The shear modulus, mean nearest-neighbour distance and elastic constant C12 of 10 crystals of space group P6/mmm were obtained from PET-MAD-S 1.6 calculations run in UPET 0.3.1, and the results are tabulated here.

| crystal | shear modulus (GPa) | mean nearest-neighbour distance (Å) | C12 (GPa) |
|---|---|---|---|
| Ta4Al3 | 113.53 | 2.64 | 124 |
| NbAl2 | 73.77 | 2.65 | 111 |
| Al3Mo4 | 124.59 | 2.56 | 95 |
| HfAl2 | 70.64 | 2.71 | 91 |
| YB2 | 129.61 | 2.18 | 44 |
| ThZn2 | 34.77 | 2.83 | 41 |
| NaZn3Al | 18.50 | 2.64 | 33 |
| CaAl2 | 38.99 | 2.86 | 21 |
| Sc2Zr2Al3 | 57.03 | 2.82 | 19 |
| YMg2 | 22.71 | 3.13 | 18 |

The calculated elastic constant C12 was highest for Ta4Al3 (124 GPa) and lowest for YMg2 (18 GPa). Where the elastic constant C12 was higher, the shear modulus was usually higher too. NbAl2 and YB2 went against this. With an elastic constant C12 of 111 GPa, NbAl2 exceeded YB2, at 44 GPa, yet the shear modulus of NbAl2 was 73.77 GPa and thus lower than the 129.61 GPa of YB2. A mean elastic constant C12 of 71 GPa was found for the 7 crystals that contain aluminium, compared with 34 GPa for the remaining ones.